## Computed band gaps for crystals that contain oxygen

Using the unnamed code, the band gaps of 9 crystals that contain oxygen were calculated with HSEsol. The results are tabulated below. The geometries used here were obtained from an earlier relaxation with PBE+D3(BJ). No calculation is involved in the mean atomic mass, which is fixed by the formula.

```
crystal,structure,band gap (eV),mean atomic mass (u)
PbO,Pbcm,2.879,112
Bi2O3,Fdd2,2.267,93
W2Se3O3,Cmm2,0.000,82
Sb2O3,Fdd2,3.753,58
CrWO6,Pm,3.058,41
CrTeO6,Pm,2.283,34
Sc2O3,Fdd2,4.237,28
V2O5,P2_1/m,2.840,26
LiV2O5,Pmmn,0.906,24
```

No clear relation between the band gap and the mean atomic mass is seen in this table. Of the listed crystals, Sc2O3 has the largest band gap, at 4.237 eV, and W2Se3O3 the smallest, at 0.000 eV.